## Computed band gap, formation energy and effective hole mass of selected crystals that contain barium

This brief collects calculated values of band gap, formation energy and effective hole mass for 6 crystals that contain barium. All calculations were done with PBE in Quantum ESPRESSO 7.5.

```
crystal              band gap (eV)  formation energy (eV/atom)  hole mass (mₑ)
BaTiSO2 (Pm)                  1.78                     -2.5378            0.75
Ba2LaNbSe6 (C2/m)             0.42                     -1.5077            1.20
Ba2ScNbO6 (Amm2)              1.72                     -3.0740            1.69
BaLiB3S6 (Cc)                 2.80                     -0.9396            1.84
BaSrLi8B4O12 (Cmmm)           4.10                     -2.4205            2.37
Ba4TaGaO8 (C2/m)              3.17                     -2.6848            3.17
```

At 4.10 eV, the band gap of BaSrLi8B4O12 is the largest in the set. At the other end is Ba2LaNbSe6, with 0.42 eV. On the whole, the effective hole mass and the band gap rise together: a larger effective hole mass mostly goes with a larger band gap. For Ba2LaNbSe6 and BaTiSO2, the relation is reversed. The effective hole mass of Ba2LaNbSe6 is larger (1.20 mₑ against 0.75 mₑ), but its band gap is smaller (0.42 eV against 1.78 eV).

As is common for PBE, the calculated band gaps are likely smaller than measured ones.